### Calculated electron affinity, band gap and ionisation energy for films that contain lithium

For 16 films that contain lithium we calculated the electron affinity, band gap and ionisation energy with HSE06@PBE in GPAW, and the table collects those values. One thing to keep in mind: the structures were relaxed beforehand with a different method, r2SCAN.

```
crystal         crystal structure    film  electron affinity (eV)  band gap (eV)  ionisation energy (eV)
CaLiN(010)                   Pnma   3.6 Å                    2.06          1.066                   3.128
Li4HN(110)                 I4_1/a   3.4 Å                    1.34          2.275                   3.615
CsLiS(11-20)             P6_3/mmc   4.3 Å                    1.24          2.936                   4.172
NaLiSiH6(110)               F-43m  10.0 Å                    2.61          2.876                   5.483
Li2Se(110)           antifluorite   8.5 Å                    1.85          3.983                   5.836
Li2HCl(11-20)                R-3m   5.0 Å                    1.50          4.372                   5.872
LiInO2(110)              I4_1/amd   4.6 Å                    3.71          2.522                   6.231
LiGaSe2(110)                I-42d  10.4 Å                    3.32          3.320                   6.644
Li2GePbS4(100)              I-42m   9.7 Å                    4.04          2.726                   6.763
LiGaO2(100)                Pna2_1   8.1 Å                    3.33          3.667                   6.994
LiBr(001)               rock salt  13.8 Å                    1.41          5.985                   7.400
LiBO2(010)                 P2_1/c  10.9 Å                    0.87          6.918                   7.789
LiCl(110)               rock salt   7.2 Å                    1.41          6.387                   7.796
CaLi2SiO4(100)              I-42m   5.0 Å                    2.67          5.204                   7.874
Li2SO4(001)                P2_1/c   7.9 Å                    0.85          7.446                   8.293
LiF(110)                rock salt  10.1 Å                    0.91          8.041                   8.951
```

For band gap, the two ends are LiF(110) at 8.041 eV and CaLiN(010) at 1.066 eV. There's a tendency here. Where the band gap is larger, the ionisation energy is usually higher as well. Not every crystal fits, though. Li2Se(110) has a band gap of 3.983 eV against 2.726 eV for Li2GePbS4(100), but its ionisation energy, at 5.836 eV, is lower than the 6.763 eV of Li2GePbS4(100).